Table of crystals that contain titanium with band gap and refractive index

The following table holds band gap and refractive index of 9 crystals that contain titanium, as computed with PBE in Quantum ESPRESSO. The structures come from an earlier relaxation with PBEsol, a different method from the one used here. The mean atomic mass is not a calculated result. It follows directly from the formula.

\begin{tabular}{lrrr}
\hline
crystal & mean atomic mass (u) & band gap (eV) & long-wavelength refractive index \\
\hline
K2TiCl6 (Fm-3m) & 37.64 & 2.1 & 1.87 \\
HfTiO4 (Cmmm) & 48.39 & 2.2 & 2.45 \\
CaTiO3 (Amm2) & 27.19 & 2.3 & 2.38 \\
TiPtSi (half-Heusler) & 90.34 & 0.9 & 4.23 \\
PbTiO3 (Amm2) & 60.61 & 1.9 & 2.71 \\
SrCaTi2O6 (I-42m) & 31.94 & 2.3 & 2.50 \\
TiO2 (rutile) & 26.62 & 1.9 & 2.79 \\
TiNF (half-Heusler) & 26.96 & 1.6 & 3.23 \\
Na2TiCl6 (Fm-3m) & 34.06 & 2.0 & 1.94 \\
\hline
\end{tabular}

Among these crystals, TiPtSi shows the highest refractive index (4.23), while K2TiCl6 shows the lowest (1.87). The band gap and the refractive index tend to move in opposite directions: a larger band gap usually comes with a lower refractive index. Compare SrCaTi2O6 with Na2TiCl6: the band gap of SrCaTi2O6 is larger (2.3 eV against 2.0 eV), and still its refractive index is higher, at 2.50 against 1.94.